For 10 crystals of space group P4/mmm that contain phosphorus, the bulk modulus, maximum zone-centre phonon frequency without LO shift and lattice parameter a were calculated with PBE, using the unnamed code. The values are given in the table below.

```json
[
  {"crystal": "CaMgZr2P4", "bulk modulus (GPa)": 94.68, "max. phonon at Γ, no LO shift (cm⁻¹)": 386.4, "a (Å)": 5.4137},
  {"crystal": "CaMgHf2P4", "bulk modulus (GPa)": 97.62, "max. phonon at Γ, no LO shift (cm⁻¹)": 399.1, "a (Å)": 5.3863},
  {"crystal": "CaMgNb2P4", "bulk modulus (GPa)": 109.86, "max. phonon at Γ, no LO shift (cm⁻¹)": 445.1, "a (Å)": 5.2611},
  {"crystal": "CaMgV2P4", "bulk modulus (GPa)": 78.58, "max. phonon at Γ, no LO shift (cm⁻¹)": 469.9, "a (Å)": 5.1888},
  {"crystal": "Mg6Zn2PN", "bulk modulus (GPa)": 50.65, "max. phonon at Γ, no LO shift (cm⁻¹)": 640.6, "a (Å)": 4.6638},
  {"crystal": "YCd4PO4", "bulk modulus (GPa)": 87.10, "max. phonon at Γ, no LO shift (cm⁻¹)": 446.4, "a (Å)": 4.6576},
  {"crystal": "ZnSnPF", "bulk modulus (GPa)": 46.82, "max. phonon at Γ, no LO shift (cm⁻¹)": 349.4, "a (Å)": 4.0558},
  {"crystal": "CuSnPF", "bulk modulus (GPa)": 66.31, "max. phonon at Γ, no LO shift (cm⁻¹)": 365.7, "a (Å)": 3.9746},
  {"crystal": "NiSnPF", "bulk modulus (GPa)": 63.33, "max. phonon at Γ, no LO shift (cm⁻¹)": 353.0, "a (Å)": 3.9444},
  {"crystal": "CoSnPF", "bulk modulus (GPa)": 60.48, "max. phonon at Γ, no LO shift (cm⁻¹)": 353.4, "a (Å)": 3.9341}
]
```

A larger lattice parameter a tends to go with a higher bulk modulus in this table. An exception is found in Mg6Zn2PN and CuSnPF: Mg6Zn2PN has the larger lattice parameter a of the two (4.6638 Å against 3.9746 Å), yet its bulk modulus is lower than that of CuSnPF (50.65 GPa against 66.31 GPa). Similarly, the tendency is not reproduced in the comparison of CaMgZr2P4 with CaMgNb2P4. Of the two, CaMgZr2P4 has the larger lattice parameter a (5.4137 Å, compared with 5.2611 Å for CaMgNb2P4), while its bulk modulus (94.68 GPa) is lower than that of CaMgNb2P4 (109.86 GPa).